This table collects 6 crystals of space group P2_1/m that contain sulfur. Their density, minimum optical phonon frequency and lattice parameter c were calculated with MACE at the MACE-MPA-0+D3(BJ) level. Keep in mind that the mean atomic mass comes from the chemical formula, not from the calculations.

```
crystal  density (g/cm³)  mean atomic mass (u)  min. optical phonon at Γ (cm⁻¹)   c (Å)
CuSO3                3.9                    29                           -399.3  7.3665
LaLuS3               5.5                    82                             55.1  8.4841
AuSO3                6.4                    55                           -390.0  7.9169
AgSO3                4.8                    38                           -443.9  7.4793
HfS3                 5.8                    69                             65.5  8.7835
ZrS3                 3.8                    47                             63.2  9.0309
```

- The highest minimum optical phonon frequency in this set belongs to HfS3 (65.5 cm⁻¹). The lowest belongs to AgSO3 (-443.9 cm⁻¹).
- Crystals with a larger lattice parameter c tend to have a higher minimum optical phonon frequency as well, though not in every case.
- An example that goes the other way: the lattice parameter c of AgSO3 (7.4793 Å) is larger than that of CuSO3 (7.3665 Å), and still AgSO3 has a lower minimum optical phonon frequency, -443.9 cm⁻¹ compared with -399.3 cm⁻¹.
- The 3 crystals that contain oxygen have a mean minimum optical phonon frequency of -411.1 cm⁻¹. The others average 61.3 cm⁻¹.
- In the series CuSO3 -399.3 cm⁻¹, AgSO3 -443.9 cm⁻¹, AuSO3 -390.0 cm⁻¹, only one element changes, moving down its group, but the minimum optical phonon frequency does not move in one direction throughout.

Some entries in the phonon table may be negative. These are imaginary frequencies, and their presence means that the structure is not stable in this form.